Table of electron affinity, ionisation energy, surface energy relative to the bulk and H2 and minimum direct gap for films that contain germanium

For each of the 10 films that contain germanium below, the electron affinity, ionisation energy, surface energy relative to the bulk and H2 and minimum direct gap were calculated with PBEsol, using GPAW 26.7.0.

| crystal | crystal structure | film | electron affinity (eV) | ionisation energy (eV) | surface energy against bulk and H2 (J/m²) | minimum direct gap (eV) |
|---|---|---|---|---|---|---|
| SiGeSn2(11-20) | P3m1 | 6.3 Å, H-capped | 3.4 | 5.00 | 0.18 | 2.0 |
| SiGe5(100) | Imm2 | 4.0 Å, H-capped | 3.0 | 4.91 | 0.32 | 2.0 |
| SiGe4Sn(010) | Imm2 | 4.1 Å, H-capped | 3.4 | 4.71 | 0.33 | 1.3 |
| Si2Ge3Sn(010) | Cm | 6.1 Å, H-capped | 3.3 | 4.65 | 0.29 | 1.3 |
| Ge3Sn(11-20) | P3m1 | 8.3 Å, H-capped | 3.5 | 4.62 | 0.35 | 1.2 |
| GeSn(100) | Pmma | 6.5 Å, H-capped | 3.7 | 4.56 | 0.36 | 1.2 |
| SiGe(110) | zinc blende | 7.9 Å, H-capped | 3.4 | 4.56 | 0.26 | 1.1 |
| SiGe2(001) | C2/c | 16.2 Å, H-capped | 3.7 | 4.44 | 0.24 | 0.7 |
| Ge2SnC3(010) | Imm2 | 5.0 Å, H-capped | 1.9 | 4.41 | -0.26 | 2.5 |
| SiGe3(100) | C2/m | 19.5 Å, H-capped | 3.8 | 4.40 | 0.32 | 0.6 |

The minimum direct gap and the electron affinity tend to move in opposite directions across the table. SiGeSn2(11-20) and Si2Ge3Sn(010) run against this trend. The electron affinity of SiGeSn2(11-20) is larger (3.4 eV versus 3.3 eV), while its minimum direct gap is larger (2.0 eV versus 1.3 eV). The minimum direct gap is largest for Ge2SnC3(010), at 2.5 eV, and smallest for SiGe3(100), at 0.6 eV.